We calculated the densities of 19 crystals that contain palladium with PBE, using VASP, and list them in the table. The mean atomic mass in the table is not a result of the calculations but follows directly from the formula.

```
crystal           structure  mean atomic mass (u)  density (g/cm³)
K3Pd               P6_3/mmc                 55.93              2.2
Na3PdB                 Pmm2                 37.24              2.6
PdCl4                  Immm                 49.64              2.7
Ca2Pd                P6/mmm                 62.19              4.1
Be4Pd                 Pm-3m                 28.49              4.5
Ti3PdSi              P4/mmm                 55.62              5.1
PdBr3            Cu3Au type                 86.53              5.8
Zr2PdC2              I4/mmm                 62.58              6.4
Nb2PdSe4               P2/m                 86.87              7.0
BePd3O4              P4/mmm                 49.03              7.1
NbPdSe4              P6/mmm                 85.87              7.5
CrGaPd3    cubic perovskite                 88.20              7.6
Zr2Pd2Te3             P-3m1                111.16              7.8
PdRu2B4                P3m1                 50.26              8.4
PdW2Si5                  P1                 76.82              9.1
InPd                   Pmma                110.62             10.2
AgPd2                  R-3m                106.90             11.1
PdPt3Ru               Pm-3m                158.55             12.4
PdPt2              fluorite                165.53             15.1
```

At 15.1 g/cm³, the density of PdPt2 is the highest in the table. At the other end stands K3Pd, whose density of 2.2 g/cm³ is the lowest. Crystals with a higher mean atomic mass tend to have a higher density as well. One exception is PdBr3, which has a higher mean atomic mass than PdRu2B4 (86.53 u against 50.26 u) but a lower density (5.8 g/cm³ against 8.4 g/cm³). The lower density of PdBr3 compared with PdRu2B4 comes entirely from the space its atoms occupy. Its atoms are heavier on average, but its volume per atom of 24.9 Å³, against 9.9 Å³ for PdRu2B4, more than offsets this, as density is mass per atom divided by volume per atom. For PdCl4 and PdRu2B4, the mean atomic masses nearly agree at 49.64 u and 50.26 u, while the densities, 2.7 g/cm³ and 8.4 g/cm³, are clearly apart.

Because PBE tends to give slightly larger volumes than measured, the densities it yields are usually slightly too low.